Given below are Poisson's ratio, minimum optical phonon frequency, elastic constant C44 and elastic constant C33 of 13 crystals that contain indium, as calculated with MACE-MPA-0 using MACE 0.3.16.

```
crystal	structure	Poisson's ratio	min. optical phonon at Γ (cm⁻¹)	C44 (GPa)	C33 (GPa)
YInN2	P4/mmm	0.24	105.9	85.98	240.2
Zn2Al3InO8	R-3m	0.29	128.5	71.91	345.1
Ga3In2Sb5	R3m	0.30	28.6	18.45	87.5
AlGaIn2Sb4	P-42m	0.30	43.3	28.60	63.6
In2CN	R-3m	0.31	45.5	46.67	181.4
Sc2Hf2InN5	R-3m	0.31	35.6	22.00	241.9
In6Sb5N	P31m	0.32	41.8	19.00	89.0
YScIn2O6	R3	0.32	134.0	61.25	199.2
InPbS2	P4/mmm	0.33	25.0	13.06	106.9
Al2GaInS6	P-6m2	0.39	-176.5	34.30	134.6
ScInSe3	P6_3/mmc	0.39	31.5	18.61	95.5
AgInTe2	R3m	0.40	23.5	4.63	54.4
In2AgAu2	P-3m1	0.41	40.4	14.04	100.5
```

A tendency is seen: as the elastic constant C33 rises, the elastic constant C44 mostly rises with it. The trend is not followed by InPbS2 and AlGaIn2Sb4. The elastic constant C33 of InPbS2 is higher (106.9 GPa, against 63.6 GPa for AlGaIn2Sb4), while the elastic constant C44 of InPbS2, at 13.06 GPa, is lower than the 28.60 GPa of AlGaIn2Sb4. One more exception concerns Sc2Hf2InN5 and In2CN. The elastic constant C33 is higher for Sc2Hf2InN5 (241.9 GPa) than for In2CN (181.4 GPa), while the elastic constant C44 of Sc2Hf2InN5 (22.00 GPa) is lower than that of In2CN (46.67 GPa). Averaged over the 3 crystals that contain antimony, the elastic constant C33 is 80.0 GPa. Over the remaining crystals it is 170.0 GPa. Any frequency given as negative is imaginary. The presence of such a mode indicates that the structure is unstable in this form. Whether each of these crystals can be made is not shown by such calculations, and some are known only on paper.